Ionisation energy and band gap were calculated for 13 films with (010) faces with r2SCAN in VASP and are collected below. Structures relaxed beforehand with PBEsol.

| crystal | crystal structure | film | ionisation energy (eV) | band gap (eV) |
|---|---|---|---|---|
| CaMgSi(010) | Pnma | 11.0 Å | 3.52 | 0.34 |
| GeSnN2(010) | Ima2 | 11.5 Å | 4.59 | 0.80 |
| Pb3TeSe2(010) | P2_1/m | 4.4 Å | 4.94 | 1.65 |
| Ge3TeSeS(010) | Cm | 7.9 Å | 4.95 | 0.92 |
| Al6Sb3AsP2(010) | Cm | 18.6 Å | 4.95 | 0.64 |
| Sb4Te3Se3(010) | C2/m | 4.1 Å | 5.24 | 1.61 |
| InAlN2(010) | Pmc2_1 | 17.3 Å | 5.32 | 1.39 |
| Al4SbAs2P(010) | Cm | 10.2 Å | 5.48 | 0.93 |
| AlGaIn3P5(010) | Imm2 | 8.1 Å | 5.50 | 1.42 |
| ZnCd3Te4(010) | Cm | 6.8 Å | 5.66 | 2.35 |
| Cd3HgGe4N8(010) | – | 14 Å, Hg at the surface | 6.06 | 1.30 |
| Sr2ZnWO6(010) | P2_1/c | 11.2 Å | 6.27 | 2.51 |
| YNbO4(010) | P2/c | 10.8 Å | 7.32 | 3.55 |

Of all entries, YNbO4(010) has the highest ionisation energy and CaMgSi(010) the lowest (7.32 eV and 3.52 eV). Crystals with a higher ionisation energy mostly have a larger band gap as well. Counterexample: ionisation energy of Al4SbAs2P(010) is higher than that of Pb3TeSe2(010) (5.48 eV, 4.94 eV), yet the band gap of Al4SbAs2P(010) is smaller (0.93 eV, 1.65 eV).